# Results for point defects in crystals that contain silver: density of states near the Fermi level and distance to the site's neighbours

The values below were calculated, not measured. They cover density of states near the Fermi level and distance to the site's neighbours for 10 point defects in crystals that contain silver and were obtained with PBE in Quantum ESPRESSO.

\begin{tabular}{lrrrr}
\hline
crystal & crystal structure & defect & DOS within 0.4 eV of the Fermi level (states/eV per atom) & mean distance to neighbours (Å) \\
\hline
MgAg & P4/mmm & Au-doped, +1.5\% biaxial strain in the (001) plane, cell of 32 atoms & 0.320 & 3.085 \\
Ag & fcc & 6.25\% Au & 0.268 & 2.934 \\
ScAg & CsCl type & Ta-doped, cell of 32 atoms & 1.053 & 2.931 \\
InCuAgPt & Pmmm & 25\% Au & 0.362 & 2.896 \\
Al2CuAg & R3m & 25\% Au & 0.318 & 2.822 \\
Al2Ni3Ag3 & Pmm2 & 25\% Cd & 0.620 & 2.755 \\
Al2NiAgRu & I4mm & Ir-doped, cell of 25 atoms & 0.449 & 2.696 \\
TaCo2Ag & P4/mmm & 25\% V & 0.637 & 2.647 \\
Al6CoAg3 & P3m1 & Pb-doped, cell of 30 atoms & 0.300 & 2.609 \\
CsAgF3 & I4/mcm & 16.7\% Cl & 0.173 & 2.414 \\
\hline
\end{tabular}

No clear relation between distance to the site's neighbours and density of states near the Fermi level was found in this table. A similar distance to the site's neighbours (2.934 Å for Ag with 6.25% Au, 2.931 Å for Ta-doped ScAg) did not mean a similar density of states near the Fermi level, which came out as 0.268 states/eV per atom and 1.053 states/eV per atom.